Listed below are 16 crystals of space group P3m1 together with their band gaps. These values were obtained from HSE06 calculations in VASP. Structural relaxation was carried out in advance with PBEsol, not with the method used for the values reported here. It should be kept in mind that the mean atomic mass follows from the composition and was not calculated.

```
crystal,band gap (eV),mean atomic mass (u)
LuCuBrN,3.22,83
Si5Ge3,0.97,45
AlGa2As2P,1.93,58
MgHgTeSe,0.73,108
In2SbAs,0.00,107
SrGaSiH,0.82,47
ScAlO3,5.28,24
GeSn2Te2S,0.32,100
Mg4TiSiO8,6.31,22
ScGaInN3,2.87,45
AlB2As3,0.55,46
YScO3,5.40,36
GaInSbN,0.00,80
ZnHgSe2,0.83,106
Al4SbAs2P,1.26,51
Zn3Cd3TeS5,0.45,68
```

SrGaSiH and ZnHgSe2 have almost equal band gaps, 0.82 eV and 0.83 eV. Their mean atomic masses, however, are clearly different: 47 u and 106 u. A tendency is apparent: where the band gap is larger, the mean atomic mass is usually lower. The tendency is not followed by LuCuBrN and AlB2As3. Here LuCuBrN has the larger band gap, 3.22 eV compared with 0.55 eV, while its mean atomic mass of 83 u is higher than the value of 46 u for AlB2As3.